### Crystals of three elements: calculated transverse speed of sound, band gap and Young's modulus

Below are 6 crystals of three elements. For each one, GPAW 26.7.0 calculations at the PBEsol level give the transverse speed of sound, band gap and Young's modulus shown.

```
crystal      structure  transverse speed of sound (km/s)  band gap (eV)  Young's modulus (GPa)
Al4As3P          Pm-3m                             2.738           0.00                     86
PtWMo2          P4/mmm                             2.893           0.00                    342
SrPd2O6          P-31m                             2.458           0.00                     87
ZrNiSn    half-Heusler                             3.172           0.52                    202
Cs3AgGe4          Pmmn                             1.372           0.90                     23
CsGaS2            C2/c                             1.469           3.10                     20
```

The Young's modulus and the band gap mostly move in opposite directions: where the Young's modulus is higher, the band gap is usually smaller. Compare ZrNiSn and Al4As3P: the Young's modulus is 202 GPa for ZrNiSn and 86 GPa for Al4As3P, while the band gap is 0.52 eV and 0.00 eV. So ZrNiSn has the higher Young's modulus but a larger band gap.